**Table of band gaps for crystals that contain magnesium**

I calculated the band gaps of 12 crystals that contain magnesium with LDA+U in GPAW, and the table below lists the results. Before these calculations I relaxed the structures with rev-vdW-DF2. The mean atomic mass is determined by the formula and is not a computed result.

\begin{tabular}{lrrr}
\hline
crystal & structure & band gap (eV) & mean atomic mass (u) \\
\hline
MgPb3O4 & I4mm & 2.065 & 88.74 \\
MgPbO2 & P4mm & 1.744 & 65.88 \\
MgSn3O4 & I4mm & 1.446 & 55.55 \\
Mg2CdPbO4 & P4mm & 0.158 & 54.03 \\
MgSnO2 & P4mm & 1.561 & 43.75 \\
MgGe2SnO5 & P3m1 & 0.000 & 40.92 \\
MgGe3O4 & Amm2 & 1.177 & 38.27 \\
MgGe3O4 & I4mm & 1.670 & 38.27 \\
MgGeO2 & P4mm & 1.422 & 32.23 \\
Mg2CuCl2O2 & I4/mmm & 0.000 & 30.72 \\
MgZnO2 & P4mm & 0.000 & 30.42 \\
MgCuO2 & P4mm & 0.000 & 29.96 \\
\hline
\end{tabular}

Along MgGeO2 1.422 eV, MgSnO2 1.561 eV, MgPbO2 1.744 eV, each step down the group raises the band gap. Crystals with a higher mean atomic mass mostly have a larger band gap as well, though not without exceptions. Compare Mg2CdPbO4 with MgGe3O4 (I4mm): the first has the higher mean atomic mass (54.03 u against 38.27 u) and still the smaller band gap (0.158 eV against 1.670 eV).